Calculations with PBE in VASP give the lattice parameter b and minimum direct gap of the 8 crystals of space group P2_12_12 listed below.

```
crystal	b (Å)	minimum direct gap (eV)
ZrSiO4	4.9956	3.192
ZrGeO4	5.0797	2.870
GeSnO4	5.1043	1.053
HfTiO4	5.1142	2.612
ZrTiO4	5.1319	2.664
HfSnO4	5.2461	2.812
ZrHfO4	5.2636	4.335
LuSbO4	5.3097	1.489
```

No clear connection between the minimum direct gap and the lattice parameter b appears among these crystals. The largest minimum direct gap belongs to ZrHfO4 (4.335 eV), the smallest minimum direct gap to GeSnO4 (1.053 eV). For the minimum direct gap, the mean is 3.265 eV over the 4 crystals that contain zirconium and 1.992 eV over all others.